We calculated band gap, lattice parameter a and formation energy for 7 crystals of space group P-62m that contain boron with LDA, using CP2K, and put the results in the table below. The mean atomic mass follows directly from the chemical formula, so no calculation was needed for it.

| crystal | band gap (eV) | a (Å) | formation energy (eV/atom) | mean atomic mass (u) |
|---|---|---|---|---|
| Ni6Sn2B | 0.000 | 6.3818 | -0.1534 | 66.7 |
| Ni6BAs2 | 0.000 | 5.9663 | -0.3332 | 57.0 |
| Ni6Si2B | 0.000 | 6.0052 | -0.5298 | 46.6 |
| B6SbN5 | 0.000 | 4.6911 | -0.5628 | 21.4 |
| ScBN2 | 0.000 | 5.2025 | -1.1694 | 20.9 |
| B6AsN5 | 0.673 | 4.5749 | -0.9048 | 17.5 |
| B6PN5 | 0.945 | 4.5299 | -1.0530 | 13.8 |

There's a general trend here: the larger the lattice parameter a, the higher the mean atomic mass, more or less. Ni6Si2B and Ni6BAs2 don't follow the trend. The lattice parameter a of Ni6Si2B is 6.0052 Å, that of Ni6BAs2 5.9663 Å, yet Ni6Si2B has the lower mean atomic mass: 46.6 u against 57.0 u.

Lattice parameter a increases step by step as one element moves down its group: B6PN5 4.5299 Å, B6AsN5 4.5749 Å, B6SbN5 4.6911 Å. The range of lattice parameter a runs from 4.5299 Å for B6PN5 up to 6.3818 Å for Ni6Sn2B. If you split off the 3 crystals that contain nickel, their average lattice parameter a is 6.1178 Å, compared with 4.7496 Å for the others.